## Calculated values of density and volume per atom across crystals that contain niobium

What follows is a table of density and volume per atom for 16 crystals that contain niobium, computed with UPET at the PET-OMAD-S level. No calculation is needed for the mean atomic mass, which is obtained from the composition given by the formula.

```
crystal             density (g/cm³)  mean atomic mass (u)  volume per atom (Å³)
NbAg3Te2S2 (Cmm2)             5.362                  92.0                28.485
Rb2NbCl6 (Fm-3m)              3.210                  52.9                27.392
TiNbO4 (Imm2)                 3.164                  34.1                17.913
Ta3Nb (Fm-3m)                14.957                 158.9                17.645
Nb2W2Mo (C2/m)               13.255                 129.9                16.272
NbPd2 (I4/mmm)               10.876                 101.9                15.560
Sr2Nb2O7 (Cmc2_1)             5.209                  43.0                13.709
BaSrHfNbO6 (F-43m)            7.196                  59.2                13.669
TiNbC (P3m1)                  6.351                  50.9                13.317
Hf5NbC6 (C2/m)               12.198                  88.1                11.995
Na2TaNbO6 (P4/m)              5.803                  41.6                11.899
TaNbW2O8 (Pm)                 9.407                  64.1                11.319
Nb5N6 (P6_3/mcm)              7.586                  49.9                10.916
Nb5C2N3 (Immm)                8.191                  53.1                10.756
Nb5CN4 (R-3m)                 8.317                  53.3                10.634
TaNb2N3 (I4/mmm)             10.729                  68.1                10.544
```

Looking at the mean atomic mass and the density side by side, the two tend to increase together: a higher mean atomic mass mostly comes with a higher density. An example that runs the other way is NbAg3Te2S2, whose mean atomic mass of 92.0 u is higher than the 53.1 u of Nb5C2N3, while its density, 5.362 g/cm³, is lower than the 8.191 g/cm³ found for Nb5C2N3. Although the atoms of NbAg3Te2S2 are heavier on average than those of Nb5C2N3, NbAg3Te2S2 has the lower density. Density is the mean atomic mass divided by the volume per atom, and the volume per atom of NbAg3Te2S2, 28.485 Å³, is larger than the 10.756 Å³ of Nb5C2N3, which is enough to explain the result. The 5 crystals that contain oxygen have a mean density of 6.156 g/cm³, compared with 9.185 g/cm³ for the rest.